## Summary of volume per atom and density for crystals that contain nitrogen

This memo collects calculated volume per atom and density for 11 crystals that contain nitrogen. The calculations were run with PET-MAD-S 1.6 in UPET. Unlike the other columns, the mean atomic mass comes from the formula alone, not from the calculations.

| crystal | mean atomic mass (u) | volume per atom (Å³) | density (g/cm³) |
|---|---|---|---|
| Zr4Mo2CN (P-3m1) | 72.9 | 16.296 | 7.4 |
| AlB3AsN3 (P3m1) | 22.0 | 8.646 | 4.2 |
| TlGe2AsN4 (I-4) | 60.1 | 13.853 | 7.2 |
| YScAl3GaN6 (C2) | 30.7 | 10.014 | 5.1 |
| In5As3N2 (C2) | 82.7 | 22.339 | 6.1 |
| NbN (zinc blende) | 53.5 | 13.434 | 6.6 |
| AlGa2N3 (R3) | 34.7 | 11.053 | 5.2 |
| CdSiN2 (P3m1) | 42.1 | 12.119 | 5.8 |
| TaMo2N3 (P-3m1) | 69.1 | 10.278 | 11.2 |
| Nb2CN (P4/nmm) | 53.0 | 11.093 | 7.9 |
| Zr3NbN4 (Pm-3m) | 52.8 | 11.847 | 7.4 |

In most cases, a higher density goes together with a higher mean atomic mass. Comparing Nb2CN with In5As3N2 shows an exception. The density of Nb2CN is higher (7.9 g/cm³ against 6.1 g/cm³), while its mean atomic mass is lower (53.0 u against 82.7 u). Although the atoms of In5As3N2 are heavier than those of Nb2CN, In5As3N2 is the less dense crystal. Density is the mean atomic mass over the volume per atom, and the volume per atom of In5As3N2 (22.339 Å³) is enough above that of Nb2CN (11.093 Å³) to account for the difference. Taking the 3 crystals that contain aluminium as one group, their mean density is 4.8 g/cm³. The remaining crystals have a mean of 7.5 g/cm³. The density ranges from 4.2 g/cm³ for AlB3AsN3 to 11.2 g/cm³ for TaMo2N3.